This table holds calculated values of the mean nearest-neighbour distance, bulk modulus and shear modulus for 7 crystals that contain indium. The calculations were done in GPAW 26.7.0 at the PW91 level.

\begin{tabular}{lrrr}
\hline
crystal & mean nearest-neighbour distance (Å) & bulk modulus (GPa) & shear modulus (GPa) \\
\hline
Li3In (Fm-3m) & 2.879 & 25.39 & 15 \\
InSb (zinc blende) & 2.859 & 37.61 & 20 \\
InAs (zinc blende) & 2.673 & 50.15 & 25 \\
InP (zinc blende) & 2.573 & 60.96 & 32 \\
ScInN2 (P4/mmm) & 2.294 & 180.73 & 113 \\
InN (zinc blende) & 2.180 & 124.12 & 53 \\
InN (wurtzite) & 2.177 & 125.40 & 55 \\
\hline
\end{tabular}

The bulk modulus ranges from 25.39 GPa for Li3In up to 180.73 GPa for ScInN2. Ordering by bulk modulus and ordering by shear modulus give the same sequence of crystals here, with no exceptions. For InN (zinc blende) 124.12 GPa, InP 60.96 GPa, InAs 50.15 GPa, InSb 37.61 GPa, which differ only in one element from the same group, the bulk modulus decreases from each crystal to the next.